## Calculated minimum direct gaps of crystals of four elements

The 13 crystals of four elements below are listed with their minimum direct gaps, computed by AM05 in Quantum ESPRESSO. The geometries were taken from a prior relaxation with PBEsol. Mean atomic mass: computed from the formula, independent of the calculations.

```
crystal     structure  minimum direct gap (eV)  mean atomic mass (u)
Cd2Pb3SeS4        R3m                    0.595                105.36
Cs2GaTlCl6      Fm-3m                    2.843                 75.26
GaInAsP            Cm                    0.349                 72.61
Ba2LaTaO6        Pmm2                    3.357                 69.05
ZrHf2SnO8        Pmm2                    2.568                 57.91
MgZn3Se2S2        R3m                    1.581                 55.31
ZrHf2GeO8        Pmm2                    1.078                 54.07
BaHfAl2O6         R32                    3.253                 46.58
BaAl2SnO6         R32                    0.298                 40.60
BaZrAl2O6         R32                    3.094                 37.85
BaTiAl2O6         R32                    1.705                 33.52
GaInB2N4         P2/m                    2.275                 32.77
CdSiH2O4           Pm                    2.585                 25.81
```

Extremes of minimum direct gap: maximum 3.357 eV (Ba2LaTaO6), minimum 0.298 eV (BaAl2SnO6). Within this set, the mean atomic mass gives no useful indication of the minimum direct gap.